# Results for crystals of space group P2_1/m that contain nitrogen: longitudinal speed of sound and lattice parameter b

Listed below are 7 crystals of space group P2_1/m that contain nitrogen with their longitudinal speed of sound and lattice parameter b, as obtained from MACE-MPA-0 calculations in MACE 0.3.16.

```
crystal   longitudinal speed of sound (km/s)  b (Å)
Hf2GeN4                                 4.42  3.438
GeSn2N4                                 5.76  3.333
Ge2SnN4                                 6.49  3.220
ZrHfNbN3                                6.61  3.181
Si2SnN4                                 7.59  3.076
Nb2Cr2CN                                8.00  3.117
Ti3CN2                                 10.14  3.018
```

The longitudinal speed of sound ranges from 4.42 km/s for Hf2GeN4 to 10.14 km/s for Ti3CN2. In general, a higher longitudinal speed of sound goes with a smaller lattice parameter b in this table, although the relation does not hold for every pair.

An exception to this tendency is Nb2Cr2CN: its longitudinal speed of sound is higher than that of Si2SnN4 (8.00 km/s against 7.59 km/s), yet its lattice parameter b is larger (3.117 Å against 3.076 Å). Of the crystals listed, 3 contain germanium. Their mean longitudinal speed of sound is 5.56 km/s, against 8.09 km/s for the remaining entries.